## Point defects in crystals that contain silicon: outward shift of the neighbours, maximum shift of a host atom and defect formation energy

This section reports outward shift of the neighbours, maximum shift of a host atom and defect formation energy of 18 point defects in crystals that contain silicon, computed with PET-OMat-S in UPET 0.3.1.

<table>
<tr><th>crystal</th><th>crystal structure</th><th>defect</th><th>mean outward shift of neighbours (Å)</th><th>max. shift of a host atom (Å)</th><th>defect formation energy (eV)</th></tr>
<tr><td>Ge2SiN4</td><td>Pm</td><td>Si vacancy (site 2 of 2), cell of 27 atoms</td><td>0.385</td><td>0.868</td><td>10.012</td></tr>
<tr><td>Si</td><td>Cmcm</td><td>Si vacancy (site 2 of 2), +1% biaxial strain in the (11-20) plane, cell of 31 atoms</td><td>0.412</td><td>0.690</td><td>3.293</td></tr>
<tr><td>Si3Ge2</td><td>R3m</td><td>Ge vacancy (site 1 of 4), cell of 39 atoms</td><td>-0.257</td><td>0.479</td><td>3.313</td></tr>
<tr><td>SiGe</td><td>Pm</td><td>Ge vacancy (site 3 of 4), cell of 31 atoms</td><td>-0.302</td><td>0.430</td><td>2.913</td></tr>
<tr><td>Si3Sn2C</td><td>P3m1</td><td>C-on-Si antisite (next to 1 C), cell of 24 atoms</td><td>-0.334</td><td>0.334</td><td>2.119</td></tr>
<tr><td>TiPtSi</td><td>I-4m2</td><td>Pt vacancy, −0.8% biaxial strain in the (001) plane, cell of 23 atoms</td><td>-0.138</td><td>0.275</td><td>3.355</td></tr>
<tr><td>NiPtSiGe</td><td>P2_1/m</td><td>Ge-on-Pt antisite, cell of 32 atoms</td><td>0.037</td><td>0.261</td><td>2.289</td></tr>
<tr><td>WSiC2</td><td>P3m1</td><td>C-on-Si antisite (site 2 of 2), cell of 32 atoms</td><td>-0.228</td><td>0.236</td><td>3.544</td></tr>
<tr><td>NbReSi</td><td>P-62m</td><td>Re-on-Si antisite (6-fold site), cell of 27 atoms</td><td>0.159</td><td>0.231</td><td>2.417</td></tr>
<tr><td>Ti2CoNi3Si6</td><td>Amm2</td><td>Ni-on-Si antisite (next to 2 Co, 2 Ni, 4 Si and 2 Ti), cell of 24 atoms</td><td>-0.019</td><td>0.178</td><td>1.067</td></tr>
<tr><td>HfV2Si</td><td>Heusler</td><td>Si vacancy, cell of 31 atoms</td><td>-0.152</td><td>0.152</td><td>4.673</td></tr>
<tr><td>TiSi2</td><td>Fddd</td><td>Ti vacancy, cell of 35 atoms</td><td>-0.044</td><td>0.130</td><td>3.740</td></tr>
<tr><td>CeCoSi</td><td>P4/nmm</td><td>Co-on-Si antisite, cell of 24 atoms</td><td>-0.027</td><td>0.123</td><td>1.686</td></tr>
<tr><td>LaMnSi2</td><td>Cmcm</td><td>Si vacancy (3-fold site), cell of 31 atoms</td><td>0.018</td><td>0.080</td><td>0.923</td></tr>
<tr><td>ZrTiSi4</td><td>F222</td><td>Ti-on-Zr antisite, cell of 36 atoms</td><td>-0.064</td><td>0.080</td><td>-0.096</td></tr>
<tr><td>YNbBe2Si2</td><td>P-3m1</td><td>Be-on-Si antisite, +2% biaxial strain in the (0001) plane, cell of 24 atoms</td><td>-0.056</td><td>0.078</td><td>1.075</td></tr>
<tr><td>W2MoSi4Ge2</td><td>Fmm2</td><td>Ge-on-Si antisite (next to 4 Ge, 1 Mo, 1 Si and 4 W), cell of 27 atoms</td><td>0.020</td><td>0.026</td><td>0.611</td></tr>
<tr><td>CoNiSi4</td><td>R-3m</td><td>Ni-on-Co antisite, cell of 24 atoms</td><td>0.023</td><td>0.023</td><td>0.303</td></tr>
</table>

Of the crystals listed, the Si vacancy in Ge2SiN4 has the highest defect formation energy, at 10.012 eV, and the Ti-on-Zr antisite in ZrTiSi4 the lowest, at -0.096 eV. The maximum shift of a host atom and the defect formation energy broadly rise together: a larger maximum shift of a host atom usually comes with a higher defect formation energy. A counterexample is the C-on-Si antisite in Si3Sn2C against the Ti vacancy in TiSi2: its maximum shift of a host atom is larger (0.334 Å against 0.130 Å), but its defect formation energy of 2.119 eV is lower than the 3.740 eV of the Ti vacancy in TiSi2. All defects are treated as neutral, with energies for atoms exchanged with the pure elements.